The table below lists the elastic constant C11 and c-axis thermal expansion coefficient at 300 K of 18 crystals that contain arsenic, as calculated with PET-OMAD-S in UPET 0.3.1.

```
crystal            C11 (GPa)  c-axis thermal expansion coefficient at 300 K (×10⁻⁶/K)
Al2AsP (R-3m)            146                                                      -24
Al4Sb3As (P3m1)           95                                                       -5
VAs (NiAs type)          203                                                        0
Ga3AsP2 (P3m1)           138                                                        3
Al2SbAs (R3m)            102                                                        3
AlIn2As3 (P3m1)           99                                                        3
In3AsP2 (P3m1)           107                                                        4
GaBAs2 (R3m)             156                                                        5
Ga4SbAs2P (R3m)          113                                                        5
In2SbAs (R3m)             77                                                        5
AlInSbAs (P3m1)           86                                                        6
Ga2BAs3 (P3m1)           141                                                        6
BaLiAs (P6_3/mmc)         74                                                        7
Ga2AsP (P3m1)            131                                                       12
AlB2As3 (I-4m2)          186                                                       17
LiBeAs (P4/nmm)          142                                                       21
BaLiAs (P-6m2)            69                                                       27
BaAgAs (P6_3/mmc)        108                                                       36
```

No clear connection between the c-axis thermal expansion coefficient at 300 K and the elastic constant C11 can be seen among these crystals. A mean c-axis thermal expansion coefficient at 300 K of 23 ×10⁻⁶/K is found for the 3 crystals that contain barium, compared with 4 ×10⁻⁶/K for the rest.